The following values of mean nearest-neighbour distance and surface energy were calculated for 12 films with (100) faces with SevenNet-0+D3(BJ), using SevenNet 0.13.0.

```
crystal         crystal structure    film  mean nearest-neighbour distance (Å)  surface energy (J/m²)
Sr2ZrTiO6(100)               I4/m  11.2 Å                                 2.06                   1.28
AlInO3(100)                  C2/m  12.6 Å                                 1.85                   0.65
YNbO4(100)                   P2_1   5.1 Å                                 2.00                   1.12
LaTaSi2O8(100)              I-4m2  10.3 Å                                 1.73                   0.66
Si3GeO8(100)                 Cmmm   9.1 Å                                 1.76                   1.63
Sc4AlN5(100)                 C2/m  13.6 Å                                 2.09                   3.62
LaTeF(100)                 P4/nmm   4.3 Å                                 2.69                   0.59
SrTiO3(100)                I4/mcm  11.1 Å                                 2.00                   1.31
HfSnO4(100)                  Cmmm   6.8 Å                                 2.01                   1.06
Sr2TiSnO6(100)               I4/m   5.6 Å                                 2.02                   1.12
HfTiO4(100)                  C2/m  10.1 Å                                 1.94                   1.17
ZrHfO4(100)                  P2_1  15.1 Å                                 2.07                   1.80
```

Sorting by the surface energy does not bring the mean nearest-neighbour distance into any recognizable order. The surface energy ranges from 0.59 J/m² for LaTeF(100) to 3.62 J/m² for Sc4AlN5(100).